## How nitrogen vacancies in crystals that contain nitrogen compare in defect formation energy, maximum shift of a host atom and outward shift of the neighbours

Here are 9 nitrogen vacancies in crystals that contain nitrogen, each with its defect formation energy, maximum shift of a host atom and outward shift of the neighbours. The numbers come from calculations with PET-OMat-S, run in UPET 0.3.1.

| crystal | crystal structure | defect | defect formation energy (eV) | max. shift of a host atom (Å) | mean outward shift of neighbours (Å) |
|---|---|---|---|---|---|
| Si2GeSn3N8 | Pm | N vacancy (site 8 of 8), cell of 27 atoms | 0.58 | 0.2 | -0.14 |
| ZrCr2N3 | I4/mmm | N vacancy (next to 5 Cr and 1 Zr), cell of 23 atoms | 1.52 | 0.1 | 0.07 |
| InAlN2 | I-42d | N vacancy, cell of 31 atoms | 2.44 | 0.2 | 0.22 |
| TaMoN | P4/nmm | N vacancy, cell of 23 atoms | 2.67 | 0.1 | -0.03 |
| ZrHf5TiN7 | R3m | N vacancy (site 7 of 7), cell of 41 atoms | 2.98 | 0.1 | 0.09 |
| ZrHf7CN7 | Cm | N vacancy (site 5 of 7), cell of 31 atoms | 3.41 | 0.1 | 0.03 |
| Sc7AlN8 | P2/m | N vacancy (site 1 of 4), cell of 31 atoms | 3.73 | 0.1 | 0.06 |
| Ti4Cr2CN | P-3m1 | N vacancy, cell of 31 atoms | 3.73 | 0.1 | 0.07 |
| BN | – | N vacancy, sheet, cell of 31 atoms | 6.93 | 0.0 | -0.05 |

Crystals with a higher defect formation energy tend to have a smaller maximum shift of a host atom. The tendency does not hold for the N vacancy in InAlN2 and the N vacancy in ZrCr2N3. Of the two, the N vacancy in InAlN2 has the higher defect formation energy, at 2.44 eV compared with 1.52 eV. But its maximum shift of a host atom of 0.2 Å is larger than the 0.1 Å of the N vacancy in ZrCr2N3. The N vacancy in BN has the highest defect formation energy in the table. The lowest belongs to the N vacancy in Si2GeSn3N8. These are neutral defects. The energies take the pure elements as the source and sink of atoms.